## Basal-plane Drude plasma energy and product of resistivity and mean free path of crystals of space group I4/mmm

The basal-plane Drude plasma energy and product of resistivity and mean free path shown for these 9 crystals of space group I4/mmm are calculated values, obtained with PBEsol in VASP. Unlike the other columns, the mean atomic mass comes straight from the formula rather than from the calculations.

```
crystal   mean atomic mass (u)  basal-plane Drude plasma energy (eV)  resistivity × mean free path (×10⁻¹⁶ Ω m²)
ZrV2Si2                  49.86                                   3.9                                        13.5
Fe2CoPt                  91.43                                   6.1                                         6.6
LaRh2Ge2                 98.00                                   3.2                                        15.5
NiCu2Ag                  73.41                                   5.6                                         9.2
CaNi2As2                 61.46                                   4.2                                        12.0
SrNi2As2                 70.97                                   4.3                                        12.8
Ti2VC3                   30.45                                   4.3                                        11.7
Pd3Sn                   109.49                                   5.5                                        10.8
BaNi2As2                 80.91                                   5.1                                        11.2
```

Where the product of resistivity and mean free path is larger, the basal-plane Drude plasma energy is usually lower. SrNi2As2 and CaNi2As2 do not fit the pattern. The product of resistivity and mean free path of SrNi2As2, 12.8 ×10⁻¹⁶ Ω m², is larger than that of CaNi2As2, 12.0 ×10⁻¹⁶ Ω m², but its basal-plane Drude plasma energy is higher: 4.3 eV versus 4.2 eV.